Listed here are 7 crystals that contain zirconium with their bulk modulus and elastic constant C44, each obtained from a PET-MAD-S 1.6 calculation in UPET.

```
crystal,bulk modulus (GPa),C44 (GPa)
ZrVRu (P-62m),146.2,30.5
Zr4GeC3 (P-43m),130.8,39.8
Zr3W3Sb2 (R32),150.8,78.7
ZrGe2N4 (R3m),199.0,88.6
ZrTiC2 (I4_1/amd),215.7,147.8
ZrMoN2 (R-3m),248.1,172.1
Zr2HfV2N5 (R-3m),247.4,178.8
```

For bulk modulus, the range runs from 130.8 GPa for Zr4GeC3 up to 248.1 GPa for ZrMoN2. Crystals with a higher elastic constant C44 mostly have a higher bulk modulus as well, though not in every case. For Zr4GeC3 and ZrVRu, things go the other way: Zr4GeC3 leads in elastic constant C44 with 39.8 GPa against 30.5 GPa, but its bulk modulus is lower, at 130.8 GPa compared with 146.2 GPa. For the rest of the table the mean bulk modulus is 160.9 GPa, whereas the 3 crystals that contain nitrogen average 231.5 GPa.